## Comparing band gap and elastic constant C12 across crystals of space group I4_1/amd that contain nitrogen

In this example we look at 7 crystals of space group I4_1/amd that contain nitrogen. For each of them the table gives the band gap and elastic constant C12, all calculated with PBEsol using VASP.

\begin{tabular}{lrr}
\hline
crystal & band gap (eV) & C12 (GPa) \\
\hline
YScN2 & 0.000 & 89 \\
BaLi4N2 & 0.692 & 10 \\
HfZnN2 & 0.975 & 205 \\
LuInN2 & 1.147 & 96 \\
YInN2 & 1.258 & 87 \\
ScInN2 & 1.528 & 124 \\
ScNO4 & 3.336 & 37 \\
\hline
\end{tabular}

Knowing the band gap of a crystal in this table does not tell us much about its elastic constant C12, since the two show no clear relation here. Of all the crystals listed, HfZnN2 has the highest elastic constant C12 (205 GPa) and BaLi4N2 the lowest (10 GPa).